The gap between filled and empty levels and maximum atomic spin moment of 7 point defects in crystals that contain caesium were computed with GPAW, using HSE06@PBE, and are shown in the following table. Structural relaxation was done beforehand, with PBE.

| crystal | crystal structure | defect | gap between filled and empty levels (eV) | max. spin moment of an atom (μB) |
|---|---|---|---|---|
| CsHF2 | I4/mcm | H vacancy, cell of 31 atoms | 4.201 | 0.376 |
| Cs3As5O9 | P31m | As vacancy (site 2 of 2), cell of 33 atoms | 2.105 | 0.339 |
| Cs3BiSbBr9 | P3m1 | Br vacancy (next to 1 Sb), cell of 27 atoms | 1.270 | 0.297 |
| CsTlSnF6 | P3m1 | F interstitial, cell of 28 atoms | 1.358 | 0.291 |
| CsGaS2 | C2/c | Ga vacancy, cell of 31 atoms | 0.610 | 0.201 |
| CsPH2O4 | P2_1/m | Ge-doped, cell of 32 atoms | 1.029 | 0.196 |
| Cs4SnS4 | P-43m | Cl-doped, cell of 36 atoms | 1.159 | 0.139 |

Crystals with a larger maximum atomic spin moment mostly have a larger gap between filled and empty levels as well. The tendency does not hold for the Ga vacancy in CsGaS2 and Cl-doped Cs4SnS4. With 0.201 μB against 0.139 μB, the Ga vacancy in CsGaS2 has the larger maximum atomic spin moment, but with 0.610 eV against 1.159 eV, its gap between filled and empty levels is smaller. The gap between filled and empty levels ranges from 0.610 eV for the Ga vacancy in CsGaS2 to 4.201 eV for the H vacancy in CsHF2.